## Results for the volume per atom, degree of spin polarisation near the Fermi level and density of crystals of space group P3m1 that contain copper

We calculated the volume per atom, degree of spin polarisation near the Fermi level and density of 13 crystals of space group P3m1 that contain copper with PBE, using VASP 6.6.1, and collected the results in the table below.

| crystal | volume per atom (Å³) | degree of spin polarisation (%) | density (g/cm³) |
|---|---|---|---|
| NiCuIr | 12.755 | 16 | 13.65 |
| CuAgPtIr | 15.016 | 1 | 15.45 |
| CoCuPt | 13.197 | 64 | 13.32 |
| Co7Cu3 | 11.221 | 59 | 8.93 |
| NaNiCuS2 | 16.905 | 17 | 4.11 |
| NiCu2Pt | 12.936 | 53 | 12.22 |
| CoCuAgIr | 14.029 | 37 | 12.50 |
| CoNiCu2 | 11.428 | 65 | 8.89 |
| AlCo2Cu | 12.078 | 58 | 7.16 |
| Co3Cu2 | 11.303 | 60 | 8.93 |
| Fe2NiCu | 11.650 | 55 | 8.34 |
| Zn2CdCuO4 | 13.300 | 51 | 5.79 |
| CdCu3O4 | 12.879 | 21 | 5.92 |

The degree of spin polarisation near the Fermi level ranged from 1 % for CuAgPtIr to 65 % for CoNiCu2. The volume per atom tended to fall as the degree of spin polarisation near the Fermi level rose. The comparison of CoCuPt with Fe2NiCu ran counter to this: a degree of spin polarisation near the Fermi level of 64 % against 55 % came with a volume per atom of 13.197 Å³ against 11.650 Å³, so the volume per atom of CoCuPt was larger. The trend was likewise not followed by Zn2CdCuO4 relative to NiCuIr. The degree of spin polarisation near the Fermi level was 51 % for Zn2CdCuO4 and 16 % for NiCuIr, while the volume per atom was 13.300 Å³ for Zn2CdCuO4 and 12.755 Å³ for NiCuIr, so a higher degree of spin polarisation near the Fermi level was paired with a volume per atom that was larger. The 3 crystals that contain iridium had a mean degree of spin polarisation near the Fermi level of 18 %, compared with 50 % for the others.